Crystals that contain gallium: density, mean nearest-neighbour distance and band gap

We calculate the density, mean nearest-neighbour distance and band gap of 13 crystals that contain gallium with PBEsol, running Quantum ESPRESSO 7.5, and collect the results in this table. We derive the mean atomic mass from the chemical formula, not from the calculations. These calculations do not show whether all of these crystals can be made, and some exist only on paper.

```
crystal	structure	density (g/cm³)	mean atomic mass (u)	mean nearest-neighbour distance (Å)	band gap (eV)
GaInSe3	P6_3/mmc	5.7	84	2.58	0.000
GaIn3As3P	R3m	5.3	84	2.54	0.000
Ga4AsPN2	P2_1	5.4	52	2.07	0.000
GaCdCuO3	P3m1	7.4	49	2.09	0.000
Ga4SbAs2P	Amm2	5.1	73	2.43	0.000
GaFe3	Cu3Au type	8.4	59	2.55	0.000
La2ScGaO6	Fm-3m	6.6	49	2.11	3.051
Ga4BiP3	P-43m	5.3	73	2.43	0.000
GaC2N	P222_1	5.4	27	1.68	0.627
ZrHfGa	Ima2	9.7	113	2.78	0.000
GaIn3N4	P-4m2	6.8	59	2.09	0.000
GaRu	CsCl type	10.6	85	2.59	0.000
Ga2AsN	Pmc2_1	5.8	57	2.10	0.000
```

The data show a tendency for the mean atomic mass to follow the mean nearest-neighbour distance, so crystals with a larger mean nearest-neighbour distance mostly show a higher mean atomic mass. La2ScGaO6 breaks the pattern relative to GaIn3N4. Its mean nearest-neighbour distance is larger (2.11 Å against 2.09 Å), while its mean atomic mass is lower (49 u against 59 u). The tendency likewise fails for GaFe3 and Ga4SbAs2P. With 2.55 Å, the mean nearest-neighbour distance of GaFe3 is larger than the 2.43 Å of Ga4SbAs2P, while the mean atomic mass of GaFe3 is lower, at 59 u against 73 u. The table's largest mean nearest-neighbour distance belongs to ZrHfGa (2.78 Å), its smallest to GaC2N (1.68 Å).